### Calculated surface energy and mean nearest-neighbour distance of films that contain oxygen

The table lists the surface energy and mean nearest-neighbour distance of 13 films that contain oxygen, all calculated with MACE-MPA-0 in MACE 0.3.16.

```
crystal            crystal structure    film  surface energy (J/m²)  mean nearest-neighbour distance (Å)
SiO2(110)                     C222_1  13.2 Å                  1.687                               1.5938
BeO(10-10)                  wurtzite   9.3 Å                  1.421                               1.5975
GeO2(10-11)                   P3_121  13.8 Å                  1.196                               1.7344
Na2SO4(001)                     Fddd  15.6 Å                  0.340                               1.7420
MgO(110)                 zinc blende   9.8 Å                  1.379                               1.9477
RuO2(110)                     rutile  15.8 Å                  1.091                               1.9599
MgZn3Cd2O6(10-10)               P31m  15.3 Å                  0.692                               2.0056
ZrO2(010)                     Pca2_1   5.1 Å                  1.217                               2.0386
SrSb2O6(10-11)                 P-31m  10.5 Å                  0.887                               2.0447
ScAuO2(10-10)               P6_3/mmc  11.2 Å                  0.782                               2.0607
AgO(001)                      I4_1/a   6.9 Å                  0.682                               2.1136
Mg3ZnO4(110)                  P4/mmm  10.7 Å                  0.679                               2.1233
ZnO(001)                   rock salt  10.8 Å                  0.671                               2.1627
```

As a rule, the crystals with the larger mean nearest-neighbour distance show the lower surface energy. One exception involves SrSb2O6(10-11) and Na2SO4(001). Although SrSb2O6(10-11) has the larger mean nearest-neighbour distance, with 2.0447 Å against 1.7420 Å, its surface energy of 0.887 J/m² is higher than that of Na2SO4(001), 0.340 J/m². The mean nearest-neighbour distance hardly separates GeO2(10-11) from Na2SO4(001), at 1.7344 Å and 1.7420 Å, while the surface energy does, at 1.196 J/m² and 0.340 J/m².